The values in the following table are surface energy, mean nearest-neighbour distance and net spin moment per atom for 6 films with (110) faces, all computed with PBEsol in VASP.

| crystal | crystal structure | film | surface energy (J/m²) | mean nearest-neighbour distance (Å) | net moment per atom (μB) |
|---|---|---|---|---|---|
| FeNi(110) | P4/mmm | 14.0 Å | 2.75 | 2.450 | 1.6 |
| Ni(110) | fcc | 7.3 Å | 2.69 | 2.363 | 0.7 |
| FeCu(110) | P4/mmm | 7.0 Å | 2.16 | 2.420 | 1.4 |
| Ni2Cu3(110) | I4/mmm | 3.5 Å | 2.15 | 2.389 | 0.2 |
| CoNiCu2(110) | Pmmm | 4.1 Å | 1.89 | 2.353 | 0.6 |
| CoNiSi2(110) | Pmm2 | 6.5 Å | 1.52 | 2.292 | 0.0 |

In most pairs of crystals, the one with the higher surface energy also has the larger net spin moment per atom. Ni(110) and FeCu(110) go against this tendency. Ni(110) has the higher surface energy (2.69 J/m² against 2.16 J/m²), yet its net spin moment per atom is smaller (0.7 μB against 1.4 μB). FeCu(110) and Ni2Cu3(110) have nearly the same surface energy (2.16 J/m² and 2.15 J/m²), but their net spin moments per atom differ clearly, 1.4 μB against 0.2 μB.